The table lists minimum direct gaps for 6 crystals of space group Fm-3m that contain iodine, calculated with PBE in FLEUR MaX-R8.1. The geometries come from an earlier PBEsol relaxation. The mean atomic mass is not a calculated result but follows from the formula.

| crystal | minimum direct gap (eV) | mean atomic mass (u) |
|---|---|---|
| K2CuBiI6 | 1.1 | 111.2 |
| Cs2LiSbI6 | 2.2 | 115.6 |
| Cs2TeI6 | 1.6 | 128.3 |
| Cs2LuAgI6 | 2.3 | 131.0 |
| Cs2HfI6 | 2.1 | 134.0 |
| Cs2PtI6 | 0.5 | 135.8 |

No clear link between the mean atomic mass and the minimum direct gap appears here. With 2.3 eV, Cs2LuAgI6 tops the table in minimum direct gap. At the bottom is Cs2PtI6, with 0.5 eV.